### Table of density of states near the Fermi level and volume per atom: crystals that contain carbon

The density of states near the Fermi level and volume per atom of 11 crystals that contain carbon were computed in VASP at the r2SCAN level and are listed here.

<table>
<tr><th>crystal</th><th>DOS within 0.2 eV of the Fermi level (states/eV per atom)</th><th>volume per atom (Å³)</th></tr>
<tr><td>Ti3VWC5 (R3m)</td><td>0.31</td><td>9.935</td></tr>
<tr><td>YNi2B2C (I4/mmm)</td><td>0.47</td><td>10.738</td></tr>
<tr><td>HfNbCN (P3m1)</td><td>0.15</td><td>11.411</td></tr>
<tr><td>TaNb4C5 (P-6m2)</td><td>0.78</td><td>11.588</td></tr>
<tr><td>ZrHf3C3O (Pmmm)</td><td>0.18</td><td>12.391</td></tr>
<tr><td>TiTa3C2 (P3m1)</td><td>0.52</td><td>13.662</td></tr>
<tr><td>Nb2GeC (R-3m)</td><td>0.56</td><td>14.579</td></tr>
<tr><td>Si4C (I-4m2)</td><td>0.06</td><td>15.743</td></tr>
<tr><td>Nb2SbC (P6_3/mmc)</td><td>0.51</td><td>15.959</td></tr>
<tr><td>ZrAlInC (P-6m2)</td><td>0.51</td><td>16.794</td></tr>
<tr><td>ZrSi3Ge3C (R3m)</td><td>0.16</td><td>18.773</td></tr>
</table>

The density of states near the Fermi level does not follow the volume per atom in any clear way here. The highest density of states near the Fermi level in the table belongs to TaNb4C5, at 0.78 states/eV per atom, and the lowest to Si4C, at 0.06 states/eV per atom. With almost equal volumes per atom of 15.743 Å³ and 15.959 Å³, the crystals Si4C and Nb2SbC still differ in density of states near the Fermi level, at 0.06 states/eV per atom and 0.51 states/eV per atom.